Computed density and mean nearest-neighbour distance for crystals of three elements

For 16 crystals of three elements, the density and mean nearest-neighbour distance were calculated with PET-OMat-S using UPET, and the results are given in the following table. The mean atomic mass given in the table was not a result of the calculations but followed from the chemical formula.

<table>
<tr><th>crystal</th><th>structure</th><th>density (g/cm³)</th><th>mean nearest-neighbour distance (Å)</th><th>mean atomic mass (u)</th></tr>
<tr><td>InAu2Sb</td><td>P2_1/m</td><td>11.345</td><td>2.846</td><td>157.63</td></tr>
<tr><td>Ta6AlAg</td><td>Pm-3</td><td>14.217</td><td>2.675</td><td>152.57</td></tr>
<tr><td>Mn2PbSb</td><td>P-6m2</td><td>8.425</td><td>2.782</td><td>109.71</td></tr>
<tr><td>PdPt3Si4</td><td>Cm</td><td>10.937</td><td>2.436</td><td>100.50</td></tr>
<tr><td>MgZnTe2</td><td>Pmc2_1</td><td>4.462</td><td>2.716</td><td>86.22</td></tr>
<tr><td>GaBSb2</td><td>P-4m2</td><td>5.642</td><td>2.438</td><td>81.01</td></tr>
<tr><td>TaVNi6</td><td>Pmm2</td><td>10.327</td><td>2.482</td><td>73.01</td></tr>
<tr><td>Zr2SiGe</td><td>Pmn2_1</td><td>6.399</td><td>2.655</td><td>70.79</td></tr>
<tr><td>Cu5Br4F</td><td>I4/mmm</td><td>5.672</td><td>2.414</td><td>65.63</td></tr>
<tr><td>KZnAs</td><td>P6_3/mmc</td><td>3.621</td><td>2.839</td><td>59.80</td></tr>
<tr><td>Ga4PN3</td><td>P-43m</td><td>5.282</td><td>2.057</td><td>43.99</td></tr>
<tr><td>Mg4Ta2O9</td><td>P-3c1</td><td>6.010</td><td>1.984</td><td>40.21</td></tr>
<tr><td>CdSO4</td><td>Cmcm</td><td>4.160</td><td>1.620</td><td>34.74</td></tr>
<tr><td>Al2Ga3N5</td><td>Imm2</td><td>4.895</td><td>1.926</td><td>33.32</td></tr>
<tr><td>CaCoO3</td><td>cubic perovskite</td><td>4.528</td><td>2.045</td><td>29.40</td></tr>
<tr><td>MgTi2O4</td><td>spinel</td><td>3.910</td><td>2.005</td><td>26.29</td></tr>
</table>

Crystals with a higher mean atomic mass tended to have a larger mean nearest-neighbour distance as well. This tendency did not hold for PdPt3Si4 and KZnAs. Although PdPt3Si4 had the higher mean atomic mass (100.50 u against 59.80 u), its mean nearest-neighbour distance of 2.436 Å was smaller than the 2.839 Å of KZnAs. The largest mean nearest-neighbour distance in the table was that of InAu2Sb (2.846 Å), and the smallest was that of CdSO4 (1.620 Å).